Table of distance to the site's neighbours and change in volume per atom, point defects in crystals that contain vanadium

Calculated distance to the site's neighbours and change in volume per atom for 13 point defects in crystals that contain vanadium follow. Method: PET-OMat-S, program: UPET 0.3.1.

| crystal | crystal structure | defect | mean distance to neighbours (Å) | change in volume (%) |
|---|---|---|---|---|
| TaVWN3 | P-6 | 16.7% Nb | 2.161 | 0.1 |
| V3Sb3N8 | R3 | Ge-doped, cell of 28 atoms | 2.386 | 8.3 |
| Mg4VN4 | P-43m | 6.25% C | 2.193 | 0.3 |
| VCoSi | half-Heusler | Fe-doped, cell of 48 atoms | 2.335 | 0.1 |
| RbVCl3 | P6_3/mmc | 16.7% S | 2.333 | -1.9 |
| Li7VAs4 | C2/c | Si-doped, cell of 24 atoms | 2.627 | 0.2 |
| V | bcc | Mn-doped, cell of 32 atoms | 2.531 | -0.8 |
| VCo2Sn | Heusler | Pb-doped, cell of 32 atoms | 2.653 | 0.8 |
| V3Al2WC2 | P3m1 | Mo-doped, cell of 32 atoms | 2.092 | 0.7 |
| Ta3VO10 | Pm | 10% N | 2.003 | 1.2 |
| Ti3V2Si3 | P6_3/mcm | W-doped, cell of 32 atoms | 2.585 | 0.7 |
| V5S4 | I4/m | Te-doped, cell of 27 atoms | 2.667 | 2.8 |
| VO2 | P4_2/mnm | Y-doped, cell of 24 atoms | 2.200 | 5.1 |

Of all entries, Ge-doped V3Sb3N8 shows the largest change in volume per atom (8.3 %) and RbVCl3 with 16.7% S the smallest (-1.9 %). Distance to the site's neighbours and change in volume per atom show no clear relation in this table. Mg4VN4 with 6.25% C and Y-doped VO2 have nearly the same distance to the site's neighbours (2.193 Å, 2.200 Å) but clearly different change in volume per atom (0.3 %, 5.1 %).